The table we put together listed the shear modulus, Grüneisen parameter and elastic constant C12 of 12 crystals that contain gallium, all calculated with PET-OMAD-S in UPET.

| crystal | structure | shear modulus (GPa) | Grüneisen parameter at 300 K | C12 (GPa) |
|---|---|---|---|---|
| GaB3P4 | P-43m | 96 | 0.7 | 86.99 |
| GaAlN2 | P3m1 | 106 | 0.7 | 130.82 |
| ScGaIn2N4 | R-3m | 95 | 2.3 | 148.22 |
| GaAl3As4 | I-42m | 37 | 0.5 | 49.98 |
| Ga2AsP | P3m1 | 40 | 0.8 | 51.05 |
| Ga3Sb2As | I-4m2 | 30 | 0.7 | 20.72 |
| Ga4SbAs3 | P-43m | 36 | 0.7 | 43.91 |
| TiGaNi2 | Heusler | 50 | 2.3 | 156.92 |
| GaSb | wurtzite | 26 | 0.7 | 34.04 |
| GaP | zinc blende | 45 | 0.6 | 58.14 |
| Ga2SbAs | P3m1 | 30 | 0.8 | 34.30 |
| Sc2GaN3 | I4/mmm | 148 | 2.3 | 58.41 |

Of all the crystals, Sc2GaN3 had the highest shear modulus, 148 GPa, and GaSb had the lowest shear modulus, 26 GPa. We saw elastic constant C12 follow shear modulus in the main, so that a higher shear modulus usually went with a higher elastic constant C12.

One exception was Sc2GaN3 against TiGaNi2. Sc2GaN3 had the higher shear modulus (148 GPa against 50 GPa), yet its elastic constant C12 was lower, 58.41 GPa against 156.92 GPa. We grouped together the 3 crystals that contain nitrogen. Their shear modulus averaged 116 GPa, while the other crystals averaged 43 GPa. GaB3P4 had a shear modulus of 96 GPa and ScGaIn2N4 one of 95 GPa, nearly equal, yet the elastic constant C12 of GaB3P4 was 86.99 GPa and that of ScGaIn2N4 was 148.22 GPa.